Calculated minimum direct gaps for crystals that contain nitrogen

The table below lists the minimum direct gaps of 14 crystals that contain nitrogen, calculated with r2SCAN in the unnamed plane-wave code. The structures used here had been relaxed beforehand with PBE. The mean atomic mass was not a result of the calculations. It follows from the formula.

```
crystal,structure,minimum direct gap (eV),mean atomic mass (u)
HfSi5N8,Pm,3.42,30.8
ScAlN2,R-3m,1.97,25.0
Ge3Sn3N8,R3,0.82,49.0
ZrSi2N4,Cc,2.35,29.1
AlIn2N3,P3m1,0.49,49.8
Si2GeN4,Cc,3.83,26.4
Sc3Al2N5,Immm,1.55,25.9
Sc3InN4,C2/m,1.35,38.2
Si3N4,P6_3/m,5.11,20.0
Al2GaN3,Cm,3.72,27.6
Au4N3F3,C2,0.39,88.7
Sc4Al3InN8,C2/m,1.87,30.5
TaAlN2O,Cc,3.51,50.4
ZrSi5N8,I-4,3.79,24.6
```

On the whole, the minimum direct gap tended to be smaller where the mean atomic mass was higher. An exception to this was found in TaAlN2O compared with Sc3Al2N5: 50.4 u against 25.9 u for the mean atomic mass, which is higher for TaAlN2O, but 3.51 eV against 1.55 eV for the minimum direct gap, which is larger for TaAlN2O. The mean atomic mass hardly separated Si2GeN4 (26.4 u) from Sc3Al2N5 (25.9 u). The minimum direct gap did: 3.83 eV for Si2GeN4, 1.55 eV for Sc3Al2N5.